The density and volume per atom of 18 crystals of space group I-42d that contain nitrogen were calculated with PET-MAD-S 1.6, using UPET, and are collected in the table. The mean atomic mass column is obtained from the formula, not from the calculations.

| crystal | density (g/cm³) | mean atomic mass (u) | volume per atom (Å³) |
|---|---|---|---|
| SiC2N4 | 3.70 | 15 | 6.9 |
| HfSi2N4 | 6.62 | 42 | 10.4 |
| ZrSi2N4 | 4.60 | 29 | 10.5 |
| TiSi2N4 | 3.61 | 23 | 10.5 |
| MgSiN2 | 3.16 | 20 | 10.6 |
| AgPN2 | 6.25 | 42 | 11.1 |
| TiAlN2 | 3.76 | 26 | 11.4 |
| HfGe2N4 | 7.65 | 54 | 11.8 |
| Hf2SiN4 | 8.59 | 63 | 12.2 |
| Ge2SnN4 | 6.10 | 46 | 12.4 |
| Hf2GeN4 | 9.17 | 69 | 12.6 |
| InAlN2 | 5.54 | 42 | 12.7 |
| CaGeN2 | 4.43 | 35 | 13.2 |
| CuSbN2 | 6.70 | 53 | 13.2 |
| GeSn2N4 | 6.38 | 52 | 13.6 |
| GeSnN2 | 6.32 | 55 | 14.4 |
| ScInN2 | 5.16 | 47 | 15.1 |
| NaSbN2 | 4.61 | 43 | 15.6 |

On the whole, the density is higher where the mean atomic mass is higher. Compare ScInN2 with HfSi2N4: the mean atomic mass is 47 u and 42 u respectively, so ScInN2 has the higher mean atomic mass, yet its density is lower (5.16 g/cm³ against 6.62 g/cm³). Although the atoms of ScInN2 are heavier, it is the less dense of the two because they take up more room: 15.1 Å³ per atom against 10.4 Å³ for HfSi2N4. The tendency also fails for GeSnN2 and CuSbN2. Although GeSnN2 has the higher mean atomic mass of the two (55 u, against 53 u for CuSbN2), its density is lower: 6.32 g/cm³ as opposed to 6.70 g/cm³. Density is mass per volume, and here the volume decides it: 14.4 Å³ per atom in GeSnN2 against 13.2 Å³ in CuSbN2. Hence GeSnN2 is less dense despite its heavier atoms. For the 4 crystals that contain hafnium, the mean density is 8.01 g/cm³. The remaining crystals give 5.02 g/cm³.